For 8 crystals of space group Pm-3m, the density, mean nearest-neighbour distance and maximum atomic spin moment were calculated with PBEsol using Quantum ESPRESSO and are given below.

```
crystal,density (g/cm³),mean nearest-neighbour distance (Å),max. spin moment of an atom (μB)
ZnCo3C,8.46,1.99,0.3
Mn3AlN,6.63,2.02,0.9
AlFe3C,6.73,2.01,1.0
Mn3ZnN,7.83,2.02,1.1
AlFe3Si,5.27,2.23,1.7
Cr3GaP,5.63,2.29,1.8
AlFe3Ge,5.69,2.31,2.0
Fe3NiP,6.32,2.20,2.1
```

The largest maximum atomic spin moment belongs to Fe3NiP (2.1 μB), the smallest to ZnCo3C (0.3 μB). In most cases, the mean nearest-neighbour distance is larger where the maximum atomic spin moment is larger. Compared with Cr3GaP, Fe3NiP has a larger maximum atomic spin moment, 2.1 μB against 1.8 μB, and nevertheless a smaller mean nearest-neighbour distance, 2.20 Å against 2.29 Å. For the 4 crystals that contain iron, the maximum atomic spin moment averages 1.7 μB, compared with 1.0 μB for the rest. The maximum atomic spin moment grows steadily as one element descends its group: AlFe3C 1.0 μB, AlFe3Si 1.7 μB, AlFe3Ge 2.0 μB.